### Calculated Young's modulus and bulk modulus across crystals of space group P6/mmm

For 17 crystals of space group P6/mmm, we calculated Young's modulus and bulk modulus with SevenNet-0 as implemented in SevenNet, and the results are collected below.

```
crystal    Young's modulus (GPa)  bulk modulus (GPa)
LiGa2                         26               40.96
Mn3CdGe2                     105               81.63
CaLi5                         24               18.74
LaLuRh6B4                    177              199.30
Zn4CuRu                       56              114.66
YPt6B2                        71              178.53
FeB2                          38              245.40
YbPd5                        113              123.05
SrLaCu10                      81               91.13
TaCo6Ge6                     116              181.55
TiB2                         352              256.93
CdFe                          56               48.11
NbFe6Sn6                      41              111.62
MoB2                         120              313.29
TaB2                         262              305.68
SrScCu10                      94              102.67
RbSrAu10                      48               77.14
```

At one end of the Young's modulus range we find TiB2 with 352 GPa, and at the other end CaLi5 with 24 GPa. The Young's modulus and the bulk modulus move in the same direction for most of these crystals, with a higher Young's modulus generally meaning a higher bulk modulus. Look at Mn3CdGe2 and FeB2 to see that the rule is not strict: Mn3CdGe2 has a higher Young's modulus (105 GPa against 38 GPa), but a lower bulk modulus (81.63 GPa against 245.40 GPa).